None of the numbers in this table were measured. They are the distance to the site's neighbours, change in volume per atom and gap between filled and empty levels of 7 point defects in crystals that contain silver, computed with r2SCAN+D3(BJ) in the unnamed code.

```
crystal	crystal structure	defect	mean distance to neighbours (Å)	change in volume (%)	gap between filled and empty levels (eV)
GaCd2AgTe4	I-42m	Ge-doped, cell of 32 atoms	2.734	0.862	0.000
AgBiP2Se6	R-3	As-doped, cell of 40 atoms	2.271	-0.181	0.000
Ga2AgAsSe2	I-4m2	Ge-doped, cell of 30 atoms	2.509	0.935	0.000
GaInCuAgSe4	I-4	Tl-doped, cell of 32 atoms	2.688	0.559	0.163
ZnCuAgSnTe4	I-4	Ti-doped, cell of 32 atoms	2.635	-1.361	0.274
AgNO2	Imm2	C-doped, cell of 32 atoms	1.235	-0.151	0.442
In2Ag2Se3S	C2	O-doped, cell of 32 atoms	2.222	-3.092	0.487
```

The change in volume per atom and the gap between filled and empty levels are broadly linked in an inverse way, in that crystals with a larger change in volume per atom mostly show a smaller gap between filled and empty levels. One exception is Tl-doped GaInCuAgSe4. Its change in volume per atom of 0.559 % is larger than the -0.181 % of As-doped AgBiP2Se6, but its gap between filled and empty levels, at 0.163 eV, is larger than that of As-doped AgBiP2Se6, at 0.000 eV. The 3 crystals that contain gallium have a mean gap between filled and empty levels of 0.054 eV, while the rest average 0.301 eV.